On the band gap, electron affinity, surface energy and mean nearest-neighbour distance of films with (11-20) faces that contain sulfur

In the table that follows, 13 films with (11-20) faces that contain sulfur are listed together with their band gap, electron affinity, surface energy and mean nearest-neighbour distance, as calculated with LDA in CP2K.

| crystal | crystal structure | film | band gap (eV) | electron affinity (eV) | surface energy (J/m²) | mean nearest-neighbour distance (Å) |
|---|---|---|---|---|---|---|
| Al2CS(11-20) | R3m | 6.9 Å | 1.058 | 3.758 | 1.459 | 1.967 |
| NaBiS2(11-20) | R-3m | 6.1 Å | 0.322 | 4.308 | 0.823 | 2.741 |
| Zn2SeS(11-20) | R3m | 5.8 Å | 2.024 | 3.806 | 0.604 | 2.284 |
| Pb2SeS(11-20) | R3m | 6.3 Å | 0.455 | 4.202 | 0.602 | 2.638 |
| MgZnSeS(11-20) | P3m1 | 6.1 Å | 2.607 | 3.534 | 0.523 | 2.344 |
| SnPbTeS(11-20) | R3m | 6.5 Å | 0.339 | 4.276 | 0.503 | 2.688 |
| CdZnS2(11-20) | P3m1 | 7.9 Å | 2.092 | 4.102 | 0.476 | 2.312 |
| Zn3Cd2Se2S3(11-20) | R3m | 3.9 Å | 2.511 | 3.560 | 0.404 | 2.295 |
| Cd2SeS(11-20) | P3m1 | 4.2 Å | 2.277 | 3.856 | 0.395 | 2.470 |
| AlTlSeS(11-20) | R3m | 7.3 Å | 0.853 | 4.704 | 0.327 | 2.504 |
| GeSnTeS(11-20) | R3m | 4.2 Å | 0.921 | 4.073 | 0.320 | 2.546 |
| CdPbSeS(11-20) | R3m | 4.0 Å | 1.615 | 3.653 | 0.270 | 2.562 |
| Hg2TeS(11-20) | R3m | 8.8 Å | 0.686 | 4.562 | 0.208 | 2.548 |

The electron affinity and the band gap are broadly related in the opposite sense, a larger electron affinity usually going with a smaller band gap. Comparison of CdZnS2(11-20) with Al2CS(11-20) shows a departure from this pattern. The electron affinity of CdZnS2(11-20) is larger (4.102 eV compared with 3.758 eV), whereas its band gap is larger (2.092 eV compared with 1.058 eV). Another deviation is observed for Cd2SeS(11-20) and CdPbSeS(11-20). Of the two, the larger electron affinity belongs to Cd2SeS(11-20), at 3.856 eV against 3.653 eV, whereas the band gap of Cd2SeS(11-20) is larger, at 2.277 eV against 1.615 eV. Of all entries, the band gap of MgZnSeS(11-20) is the largest, with 2.607 eV. The band gap of NaBiS2(11-20) is the smallest, with 0.322 eV.